Films with (010) faces that contain oxygen: band gap, ionisation energy and electron affinity

The table lists the band gap, ionisation energy and electron affinity of 15 films with (010) faces that contain oxygen, which we calculate with r2SCAN in VASP. We use crystal structures that were previously relaxed with PBEsol.

| crystal | crystal structure | film | band gap (eV) | ionisation energy (eV) | electron affinity (eV) |
|---|---|---|---|---|---|
| SnSiO4(010) | Pc | 10.7 Å | 3.31 | 8.35 | 5.0 |
| LuTaO4(010) | P2/c | 10.8 Å | 4.56 | 8.03 | 3.5 |
| ZrO2(010) | Pnma | 8.0 Å | 5.07 | 7.57 | 2.5 |
| AlHO2(010) | Pnma | 5.7 Å | 5.15 | 7.53 | 2.4 |
| ZrHfO4(010) | – | 10 Å, O at the surface | 3.89 | 7.38 | 3.5 |
| TaInO4(010) | P2/c | 17.4 Å | 3.76 | 7.31 | 3.5 |
| KClO3(010) | – | 8 Å, O at the surface | 5.58 | 6.96 | 1.4 |
| Al2O3(010) | Pbcn | 9.6 Å | 3.17 | 6.66 | 3.5 |
| TaVO5(010) | P2_1/m | 9.3 Å | 1.43 | 6.64 | 5.2 |
| ScAl2InO6(010) | P2_1/c | 7.7 Å | 3.01 | 6.60 | 3.6 |
| Cd2SnO4(010) | Pbam | 14.9 Å | 0.97 | 6.05 | 5.1 |
| Ta2O5(010) | Cmmm | 19.5 Å | 1.33 | 5.86 | 4.5 |
| La3B3S2O7(010) | – | 8 Å, S at the surface | 2.30 | 5.56 | 3.3 |
| MgSnO2(010) | P2_1/m | 5.3 Å | 1.72 | 4.66 | 2.9 |
| NbNO(010) | P2_1/c | 10.0 Å | 1.08 | 3.11 | 2.0 |

In most cases, the crystal with the larger band gap also has the higher ionisation energy. The tendency does not hold for KClO3(010) and SnSiO4(010). With a band gap of 5.58 eV, KClO3(010) exceeds SnSiO4(010) (3.31 eV) in this respect, but its ionisation energy of 6.96 eV is lower than that of SnSiO4(010), which is 8.35 eV. Of all crystals listed, KClO3(010) shows the largest band gap, at 5.58 eV, while Cd2SnO4(010) shows the smallest, at 0.97 eV.